Mean nearest-neighbour distance and formation energy computed for crystals of space group R3m

For 10 crystals of space group R3m I have put together the mean nearest-neighbour distance and formation energy below. None of these numbers are measured. They come from PET-MAD-S 1.6+D3(BJ) calculations run in UPET. The mean atomic mass is not a result of the calculations. It follows directly from the formula.

```
crystal      mean atomic mass (u)  mean nearest-neighbour distance (Å)  formation energy (eV/atom)
SiPbC2                      64.83                                 1.97                        0.82
VAlC2                       25.49                                 1.89                        0.06
AlGa3In3Sb7                102.35                                 2.68                       -0.19
Al4SbAs3                    56.81                                 2.47                       -0.47
Cd4Te3Se                   113.93                                 2.75                       -0.58
CuInS2                      60.62                                 2.35                       -0.63
Zn2CdHgS4                   71.50                                 2.39                       -0.77
Zn3Cd2SeS4                  62.82                                 2.38                       -0.91
MgZn6Se7                    69.24                                 2.45                       -0.94
Zn7Se3S4                    58.77                                 2.35                       -0.96
```

Knowing the formation energy of a crystal here tells you little about its mean nearest-neighbour distance.